**Computed densities of states near the Fermi level for crystals that contain germanium**

I computed the densities of states near the Fermi level for 8 crystals that contain germanium with PBEsol, using Quantum ESPRESSO, and collect the results in the following table. Before these calculations, I relaxed the crystal structures with PBE. Unlike the other columns, the mean atomic mass comes from the formula and not from any calculation.

| crystal | structure | mean atomic mass (u) | DOS within 0.2 eV of the Fermi level (states/eV per atom) |
|---|---|---|---|
| Si4GeSnC4 | P3m1 | 35.17 | 0.142 |
| Si3GeC2 | I-4m2 | 30.15 | 0.200 |
| Pd2SiGe | Pmn2_1 | 78.39 | 0.260 |
| Ni2SiGe | P2_1/m | 54.53 | 0.316 |
| TiGe2 | Fddd | 64.38 | 0.373 |
| NiGe | P2_13 | 65.66 | 0.443 |
| MnGeSe3 | R3c | 72.90 | 0.670 |
| Ru4SiGe | P-6m2 | 84.17 | 1.406 |

Among these crystals, the density of states near the Fermi level of Ru4SiGe is highest, at 1.406 states/eV per atom, while that of Si4GeSnC4 is lowest, at 0.142 states/eV per atom. In most cases, the crystal with the higher mean atomic mass also has the higher density of states near the Fermi level. Not every pair follows this. For Pd2SiGe the mean atomic mass is 78.39 u and for TiGe2 it is 64.38 u, so Pd2SiGe has the higher mean atomic mass, yet the density of states near the Fermi level of Pd2SiGe, 0.260 states/eV per atom, is lower than that of TiGe2, 0.373 states/eV per atom.